The table below holds calculated values of change in volume per atom, distance to the site's neighbours and substitution energy for 6 nitrogen-doped crystals that contain carbon. All of them come from MACE-MPA-0 runs in MACE.

| crystal | crystal structure | defect | change in volume (%) | mean distance to neighbours (Å) | substitution energy (eV) |
|---|---|---|---|---|---|
| SrHfCO | R3m | N-doped, cell of 28 atoms | 0.098 | 2.464 | 3.1 |
| Ta3AlC2 | P6_3/mmc | N-doped, cell of 48 atoms | -0.065 | 2.198 | -0.4 |
| Ge7C | P-43m | N-doped, cell of 32 atoms | 0.746 | 2.115 | -0.5 |
| Ti2CS | P6_3/mmc | N-doped, cell of 32 atoms | -0.483 | 2.163 | -1.4 |
| Ti3AlC2 | P6_3/mmc | N-doped, cell of 48 atoms | -0.419 | 2.132 | -1.7 |
| Ti2Si3C5 | Cm | N-doped, cell of 30 atoms | -0.938 | 1.930 | -2.7 |

The table shows a tendency for the distance to the site's neighbours to increase with the substitution energy. N-doped Ge7C and N-doped Ti2CS go against this tendency: N-doped Ge7C has the higher substitution energy (-0.5 eV against -1.4 eV), yet its distance to the site's neighbours is smaller (2.115 Å against 2.163 Å). The substitution energy peaks at 3.1 eV for N-doped SrHfCO and bottoms out at -2.7 eV for N-doped Ti2Si3C5. All defects here are neutral. Their energies assume that atoms are exchanged with the pure elements.